Films that contain titanium: surface energy and mean nearest-neighbour distance

Here are 15 films that contain titanium with their surface energy and mean nearest-neighbour distance. The values come from PBEsol calculations run in Quantum ESPRESSO.

| crystal | crystal structure | film | surface energy (J/m²) | mean nearest-neighbour distance (Å) |
|---|---|---|---|---|
| Hf2TiN3(001) | Immm | 9.4 Å | 3.1 | 2.13 |
| HfTi2V2N5(001) | Immm | 7.5 Å | 2.9 | 1.99 |
| HfTiN(100) | Pmn2_1 | 7.8 Å | 2.7 | 2.05 |
| TiWAsP(010) | Imm2 | 9.9 Å | 2.4 | 2.44 |
| Zr2Ti3N5(001) | C2/m | 4.9 Å | 2.2 | 2.04 |
| TiMoSi2(010) | P2_1/m | 6.0 Å | 2.2 | 2.43 |
| TiNb2CN2(010) | Imm2 | 4.3 Å | 1.7 | 2.11 |
| Ti2VCN2(010) | Immm | 4.2 Å | 1.7 | 2.00 |
| Sr2HfTiO6(100) | I4/m | 11.2 Å | 1.2 | 2.04 |
| BaSrZrTiO6(100) | I-4 | 8.6 Å | 1.1 | 2.06 |
| CdTiO3(10-11) | R-3 | 8.7 Å | 1.1 | 1.91 |
| La2MgTiO6(11-20) | R-3 | 11.1 Å | 1.1 | 2.02 |
| TiZnO3(0001) | R-3 | 18.4 Å | 0.6 | 1.89 |
| HfTiO4(110) | Pmc2_1 | 7.1 Å | 0.5 | 1.86 |
| TiVO4(100) | Pmn2_1 | 3.7 Å | 0.4 | 1.77 |

At the top end for surface energy is Hf2TiN3(001) with 3.1 J/m². At the bottom is TiVO4(100) with 0.4 J/m². Crystals with a larger mean nearest-neighbour distance mostly have a higher surface energy as well, though not in every case. One exception is BaSrZrTiO6(100) compared with HfTi2V2N5(001): the mean nearest-neighbour distance of BaSrZrTiO6(100) is larger (2.06 Å against 1.99 Å), but its surface energy is lower, at 1.1 J/m² against 2.9 J/m². For the 7 crystals that contain oxygen, the mean surface energy is 0.9 J/m². For all the others it is 2.4 J/m².